The table lists the maximum gap near the Fermi level and distance to the site's neighbours of 8 phosphorus-doped crystals, as calculated with optB88-vdW in CP2K.

| crystal | crystal structure | defect | max. gap near the Fermi level (eV) | mean distance to neighbours (Å) |
|---|---|---|---|---|
| Cd2TeSe | P-4m2 | P-doped, −2.4% biaxial strain in the (001) plane, cell of 32 atoms | 0.21 | 2.53 |
| W2TeSe2S | P3m1 | P-doped, cell of 24 atoms | 0.25 | 2.43 |
| Sb2TeSe2 | R3m | P-doped, cell of 35 atoms | 0.30 | 2.94 |
| Mo2SeS3 | P3m1 | P-doped, cell of 24 atoms | 0.34 | 2.43 |
| As2Te3 | P-1 | P-doped, cell of 50 atoms | 0.46 | 2.65 |
| WMoS4 | Pmma | P-doped, cell of 24 atoms | 0.53 | 2.43 |
| Sr2Ca2BiSbO | I4mm | P-doped, cell of 35 atoms | 0.87 | 3.27 |
| SiSn3C4 | P-43m | P-doped, cell of 32 atoms | 1.36 | 2.44 |

Averaged over the 3 crystals that contain sulfur, the distance to the site's neighbours is 2.43 Å. For the other crystals the average is 2.77 Å. The values in the table give no indication of a clear link between the maximum gap near the Fermi level and the distance to the site's neighbours.